## Calculated formation energy and volume per atom of crystals that contain boron

Calculated values of formation energy and volume per atom for 14 crystals that contain boron are collected in the table. All calculations used PBE and were run in VASP 6.6.1.

```
crystal             formation energy (eV/atom)  volume per atom (Å³)
LaPt2B (P6_222)                         -0.927                  17.9
GaBP2 (I2_12_12_1)                      -0.253                  15.7
Al4B4P7N (Cm)                           -0.190                  14.9
Cr3BSb (Cmcm)                            0.150                  13.3
Tm2VCo5B2 (P4/mbm)                      -0.354                  12.0
Mg2Ni3B (P4_332)                        -0.240                  11.7
Sc2CrFeB4 (Pmmn)                        -0.388                  11.4
NiMo3B3 (Cmcm)                          -0.501                  10.3
Co21Ni2B6 (Fm-3m)                       -0.133                   9.7
YB5C (P4mm)                             -0.187                   9.5
TaMn3B4 (Pm)                            -0.451                   9.1
MnFeB2 (Amm2)                           -0.448                   8.2
FeCoB2 (I-4m2)                          -0.377                   7.9
B4PN3 (Cm)                              -0.581                   7.3
```

The lowest formation energy, -0.927 eV/atom, belongs to LaPt2B, and the highest, 0.150 eV/atom, to Cr3BSb. Knowing the formation energy of a crystal in this set says little about its volume per atom. With a formation energy of -0.190 eV/atom, Al4B4P7N nearly matches YB5C at -0.187 eV/atom, yet the volume per atom differs markedly, 14.9 Å³ against 9.5 Å³. Some of the crystals considered exist only on paper, and calculations of this kind cannot show whether all of them can be made.